Outward shift of the neighbours and maximum shift of a host atom of germanium vacancies in crystals that contain tin

Listed are 14 germanium vacancies in crystals that contain tin together with their outward shift of the neighbours and maximum shift of a host atom. The values were calculated in VASP with PBEsol.

| crystal | crystal structure | defect | mean outward shift of neighbours (Å) | max. shift of a host atom (Å) |
|---|---|---|---|---|
| Si5Ge3Sn4 | Cm | Ge vacancy (next to 3 Si and 1 Sn), cell of 35 atoms | −0.630 | 2.30 |
| Si3Ge5Sn2 | R3m | Ge vacancy (site 5 of 5), cell of 29 atoms | −0.520 | 2.17 |
| SiGe3Sn2 | P3m1 | Ge vacancy (next to 1 Ge and 3 Si), cell of 23 atoms | −0.589 | 2.14 |
| GeSn | P3m1 | Ge vacancy (site 2 of 3), cell of 23 atoms | −0.529 | 2.00 |
| Ge9Sn | Cm | Ge vacancy (site 7 of 9), cell of 29 atoms | −0.494 | 1.77 |
| Ge3Sn3N8 | P-6 | Ge vacancy, cell of 27 atoms | 0.502 | 1.11 |
| SiGeSn2 | R3m | Ge vacancy, cell of 27 atoms | −0.363 | 0.44 |
| TiGe2SnO8 | Cmmm | Ge vacancy, cell of 23 atoms | 0.164 | 0.42 |
| Si3Ge3SnC | P3m1 | Ge vacancy (site 2 of 3), cell of 31 atoms | −0.294 | 0.41 |
| Zn2GeSnO6 | R3 | Ge vacancy, cell of 39 atoms | 0.174 | 0.39 |
| Ge5SnN8 | Pm | Ge vacancy (site 4 of 5), cell of 27 atoms | 0.082 | 0.36 |
| SiGe3Sn2N8 | C2/m | Ge vacancy (6-fold site), cell of 27 atoms | 0.093 | 0.25 |
| GeSnSeS | R3m | Ge vacancy, cell of 27 atoms | 0.119 | 0.20 |
| GeSnTe2 | P4/mmm | Ge vacancy, cell of 31 atoms | 0.079 | 0.08 |

Of all entries, the outward shift of the neighbours is largest for the Ge vacancy in Ge3Sn3N8 and smallest for the Ge vacancy in Si5Ge3Sn4, the values being 0.502 Å and −0.630 Å respectively. The outward shift of the neighbours and the maximum shift of a host atom tend to move in opposite directions: where the outward shift of the neighbours is larger, the maximum shift of a host atom is mostly smaller.

An exception is the Ge vacancy in Ge3Sn3N8 compared with the Ge vacancy in GeSnTe2: its outward shift of the neighbours is larger, 0.502 Å against 0.079 Å, yet its maximum shift of a host atom, 1.11 Å, is larger than the 0.08 Å of the Ge vacancy in GeSnTe2. The Ge vacancy in TiGe2SnO8 and the Ge vacancy in Ge5SnN8 likewise depart from the tendency: the Ge vacancy in TiGe2SnO8 has the larger outward shift of the neighbours (0.164 Å against 0.082 Å), but its maximum shift of a host atom of 0.42 Å is larger than that of the Ge vacancy in Ge5SnN8, which is 0.36 Å. Separating the 3 crystals that contain nitrogen from the others gives mean outward shift of the neighbours values of 0.226 Å and −0.262 Å respectively.